# Crystals of space group Pm that contain germanium: transverse speed of sound, bulk modulus and longitudinal speed of sound

The table lists the transverse speed of sound, bulk modulus and longitudinal speed of sound of 12 crystals of space group Pm that contain germanium. All values were calculated with PET-OMat-S in UPET 0.3.1.

```
crystal      transverse speed of sound (km/s)  bulk modulus (GPa)  longitudinal speed of sound (km/s)
Pt8Si3Ge                                  1.6                 172                                 3.8
PdIrGe                                    1.8                 180                                 4.2
Co2Pt2SiGe                                1.9                 184                                 4.4
CoNi2PtGe4                                2.3                 137                                 4.6
Pt2Ir2Si3Ge                               2.4                 181                                 4.7
NiPdSiGe                                  2.6                 138                                 5.2
Ni2Pd2Si3Ge                               2.7                 142                                 5.4
Ni8Si5Ge3                                 2.9                 152                                 5.8
Ni2Ru2Si3Ge                               3.3                 174                                 6.2
CoRu3Si3Ge                                3.4                 196                                 6.4
W3MoSi7Ge                                 4.1                 206                                 6.7
Si5GeP2N6                                 4.7                 146                                 8.7
```

Ranked by longitudinal speed of sound, the crystals stand in precisely the order they take when ranked by transverse speed of sound. Of all crystals listed, Si5GeP2N6 has the highest longitudinal speed of sound (8.7 km/s). Pt8Si3Ge has the lowest longitudinal speed of sound (3.8 km/s). Of the crystals listed, 4 contain platinum. These have a mean longitudinal speed of sound of 4.4 km/s, compared with 6.1 km/s for the remainder.

Whether every crystal listed here can be made is not shown by these calculations. Some are known only on paper.